# Formation energy, density and lattice parameter a of selected crystals of space group I-42m that contain selenium

Below are 10 crystals of space group I-42m that contain selenium with their formation energy, density and lattice parameter a. The values come from PET-OMat-S calculations in UPET. The mean atomic mass is fixed by the formula and is not an output of the calculations.

```
crystal     mean atomic mass (u)  formation energy (eV/atom)  density (g/cm³)  a (Å)
Ga2FeSe4                   73.03                       -0.44             4.88   5.53
MgGa2Se4                   68.52                       -0.77             4.36   5.55
TiCoCu2Se4                 68.72                       -0.41             5.19   5.62
Zn2GaCuSe4                 72.49                       -0.59             5.21   5.71
Zn2GaAgSe4                 78.03                       -0.57             5.25   5.89
ZnAu2SnSe4                111.74                       -0.25             6.87   5.95
Rb3VSe4                    77.90                       -0.97             2.88   7.34
Rb3TaSe4                   94.15                       -1.07             3.34   7.38
Rb3NbSe4                   83.15                       -1.05             2.94   7.39
AlInTl2Se4                108.31                       -0.65             6.26   8.26
```

Crystals with a larger lattice parameter a mostly have a higher mean atomic mass as well. The tendency does not hold for Rb3NbSe4 and ZnAu2SnSe4. Although Rb3NbSe4 has the larger lattice parameter a of the two (7.39 Å, 5.95 Å), its mean atomic mass of 83.15 u is lower than the 111.74 u of ZnAu2SnSe4.